**Densities of states near the Fermi level of crystals of space group P4/mmm from calculation**

The densities of states near the Fermi level in this table belong to 11 crystals of space group P4/mmm and result from calculations with r2SCAN in Quantum ESPRESSO. You start from structures that were already relaxed with PBE. You do not need a calculation for the mean atomic mass, since the formula already gives it.

| crystal | mean atomic mass (u) | DOS within 0.2 eV of the Fermi level (states/eV per atom) |
|---|---|---|
| NbAl | 60 | 0.52 |
| FeNi2Mo | 67 | 0.71 |
| ZrRu2Mo | 97 | 1.12 |
| MnFePd2 | 81 | 0.53 |
| Fe6CoPt | 74 | 0.38 |
| TiNbN2 | 42 | 0.44 |
| ReWO6 | 58 | 0.17 |
| RhRe | 145 | 0.88 |
| TiPdSi2 | 53 | 0.46 |
| Hf3Mn | 148 | 1.13 |
| VZn2Al | 52 | 0.31 |

The density of states near the Fermi level is highest for Hf3Mn, at 1.13 states/eV per atom, and lowest for ReWO6, at 0.17 states/eV per atom. Sort the table by mean atomic mass, and the density of states near the Fermi level mostly increases along with it. The tendency breaks for ReWO6 and TiNbN2. With 58 u against 42 u, the mean atomic mass of ReWO6 is higher, yet its density of states near the Fermi level (0.17 states/eV per atom) is lower than that of TiNbN2 (0.44 states/eV per atom).